Crystals of space group Pmmm that contain platinum: shear modulus and lattice parameter a

These 19 crystals of space group Pmmm that contain platinum are listed with their shear modulus and lattice parameter a, which we calculated with PET-OMat-S in UPET 0.3.1.

```
crystal      shear modulus (GPa)   a (Å)
MnFeCo3Pt3                 113.0  3.6769
FeCoNiPt                    96.3  3.6285
MnFe2Ni7Pt2                 93.2  3.6384
MnFeNi5Pt                   91.5  3.5993
MnCoNi5Pt                   84.2  3.6226
Fe3Ni4Pt                    81.6  2.5892
MnFe3Ni2Pt2                 75.0  3.6619
MnNiPdPt                    73.8  3.6981
Fe3Pd4Pt                    68.6  2.7359
MnFePdPt                    65.4  3.6605
Mn6NiPt5                    62.7  2.8806
In2Pt10AsP                  57.0  4.0205
CoAgPdPt                    54.9  3.8450
Fe11NiPt4                   50.7  3.6958
AlAgPtRh                    49.1  3.5342
HgPt10Si2Pb                 47.1  4.0152
Zn4AuPd2Pt                  46.8  3.5940
AlCuAgPt                    40.9  3.6201
PdPt3                       39.8  2.8009
```

The lattice parameter a spans from Fe3Ni4Pt, at 2.5892 Å, to In2Pt10AsP, at 4.0205 Å. There is no clear pattern between lattice parameter a and shear modulus across these crystals. With lattice parameter a values of 3.6769 Å and 3.6201 Å, MnFeCo3Pt3 and AlCuAgPt are close. Their shear moduli, 113.0 GPa and 40.9 GPa, are far apart.